Below are calculated values of lattice parameter b and lattice parameter a for 8 crystals of space group Amm2 that contain arsenic. The calculations used optB88-vdW in SIESTA.

```
crystal      b (Å)  a (Å)
K4Li2AsP    9.9269  5.886
Na4Au2SbAs  8.9867  5.934
In4As3P     8.7127  4.353
In4AsP3     8.5585  4.279
Ga4As3P     8.0952  4.048
Al4As3P     8.0713  4.036
Ga4AsP3     7.9240  3.963
Al4AsP3     7.9161  3.959
```

Of all entries, Na4Au2SbAs shows the largest lattice parameter a (5.934 Å). The smallest lattice parameter a belongs to Al4AsP3 (3.959 Å). Where the lattice parameter a is larger, the lattice parameter b is mostly larger too. Compare Na4Au2SbAs with K4Li2AsP. The lattice parameter a of Na4Au2SbAs is larger, at 5.934 Å versus 5.886 Å. Its lattice parameter b, at 8.9867 Å versus 9.9269 Å, is smaller all the same. Along Al4As3P 4.036 Å, Ga4As3P 4.048 Å, In4As3P 4.353 Å, only one element changes, each time to the next one down its group. The lattice parameter a grows with each step.